Here are the mean nearest-neighbour distance, density and band gap I calculated for 15 crystals that contain gallium, using r2SCAN as implemented in VASP. The column with the mean atomic mass needs no calculation, as it is fixed by the formula.

| crystal | mean nearest-neighbour distance (Å) | density (g/cm³) | band gap (eV) | mean atomic mass (u) |
|---|---|---|---|---|
| GaTlTeSe (P4mm) | 3.069 | 7.196 | 0.00 | 120.2 |
| Nb6GaGe (Pm-3) | 2.624 | 8.497 | 0.00 | 87.5 |
| GaSnBr5 (Immm) | 2.577 | 4.179 | 0.58 | 84.0 |
| GaCu6Bi (Pmm2) | 2.550 | 9.716 | 0.00 | 82.5 |
| Ga2In2As3P (R3m) | 2.493 | 5.201 | 0.38 | 78.1 |
| Al2Ga5Sb4P3 (R3m) | 2.479 | 4.636 | 0.00 | 70.2 |
| Al4GaSb3As2 (Cm) | 2.549 | 4.316 | 0.82 | 69.3 |
| Zr10AlGaSi6 (P-31m) | 2.755 | 5.865 | 0.00 | 65.4 |
| Ga3BAs4 (P-43m) | 2.265 | 5.324 | 0.80 | 65.0 |
| Ca3Ga8 (Immm) | 2.691 | 4.820 | 0.00 | 61.6 |
| Li2AlGaTeSe3 (P1) | 2.466 | 3.978 | 2.68 | 59.4 |
| Ga2InP3 (P6_3mc) | 2.392 | 4.361 | 1.29 | 57.9 |
| GaIn2N3 (I4/mmm) | 2.175 | 8.063 | 0.59 | 56.9 |
| GaCuS2 (Ama2) | 2.258 | 4.387 | 0.00 | 49.3 |
| Ga3InN4 (I-42m) | 1.979 | 6.370 | 1.36 | 47.5 |

The mean nearest-neighbour distance and the mean atomic mass broadly go together here, so that a larger mean nearest-neighbour distance usually comes with a higher mean atomic mass. An example that does not follow the pattern is Ca3Ga8, whose mean nearest-neighbour distance of 2.691 Å exceeds the 2.493 Å of Ga2In2As3P, while the mean atomic mass of Ca3Ga8 (61.6 u) is lower than that of Ga2In2As3P (78.1 u). Of all the crystals in the table, GaTlTeSe has the largest mean nearest-neighbour distance, at 3.069 Å, while Ga3InN4 has the smallest, at 1.979 Å.